Crystals that contain silicon: effective electron mass and minimum direct gap

For 6 crystals that contain silicon, the table gives the effective electron mass and minimum direct gap as calculated with WC in PySCF. Structures come from an earlier relaxation with PBEsol. Mean atomic mass is fixed by the formula and is not a result of the calculations.

```
crystal,mean atomic mass (u),electron mass (mₑ),minimum direct gap (eV)
SiC (P3m1),20.05,0.4,2.86
SiO2 (P3_221),20.03,1.5,6.55
SiC (zinc blende),20.05,0.3,4.49
SiC (P6_3mc),20.05,0.5,3.09
VCoSi (half-Heusler),45.99,0.3,1.04
Si4SnC5 (P3m1),29.11,0.4,2.39
```

At 6.55 eV, the minimum direct gap of SiO2 is the largest in the table. At 1.04 eV, that of VCoSi is the smallest. A higher mean atomic mass tends to go with a smaller minimum direct gap.